Crystals that contain sodium: formation energy, mean nearest-neighbour distance, band gap and effective electron mass

Below you'll find formation energy, mean nearest-neighbour distance, band gap and effective electron mass for 14 crystals that contain sodium. These are calculated values (PBEsol, run in VASP).

```
crystal     structure  formation energy (eV/atom)  mean nearest-neighbour distance (Å)  band gap (eV)  electron mass (mₑ)
Na2AlGaF8        Amm2                       -3.03                                 1.92            5.6               0.612
NaLiB2O4           Pc                       -2.34                                 1.53            4.8               0.571
NaLiH2S2           Pm                       -0.73                                 1.78            3.2               0.476
NaTaNbAgO6         R3                       -2.31                                 2.00            2.7               1.821
NaAlS2       I4_1/amd                       -1.08                                 2.37            2.1               0.552
KNaTaNbO6       F-43m                       -2.67                                 2.15            1.8               0.389
BaNaTiNbO6      F-43m                       -2.92                                 2.14            1.7               0.469
NaAgH2S2           Pm                       -0.39                                 1.79            1.6               0.267
NaGaSe2        I4/mcm                       -0.83                                 2.62            1.6               0.322
NaSbSeO           R3m                       -0.91                                 2.54            1.3               0.301
NaBiSe2           R3m                       -0.51                                 2.73            1.3               0.486
NaCuBr2          R-3m                       -0.90                                 2.73            1.2               0.242
NaLi2Sb       Heusler                       -0.59                                 2.93            0.7               0.265
CsNa2CuTe2       P4mm                       -0.39                                 2.87            0.5               0.133
```

As a rule, a larger band gap goes along with a smaller mean nearest-neighbour distance in this table, though it doesn't hold for every pair. NaAlS2 doesn't fit that tendency. Its band gap is larger than that of NaAgH2S2 (2.1 eV against 1.6 eV), yet its mean nearest-neighbour distance is larger (2.37 Å against 1.79 Å). Likewise for Na2AlGaF8 and NaLiH2S2, the band gap is larger for Na2AlGaF8 (5.6 eV, compared with 3.2 eV for NaLiH2S2), and still the mean nearest-neighbour distance of Na2AlGaF8 is larger (1.92 Å, compared with 1.78 Å). Na2AlGaF8 has the largest band gap in the table (5.6 eV), and CsNa2CuTe2 has the smallest band gap (0.5 eV).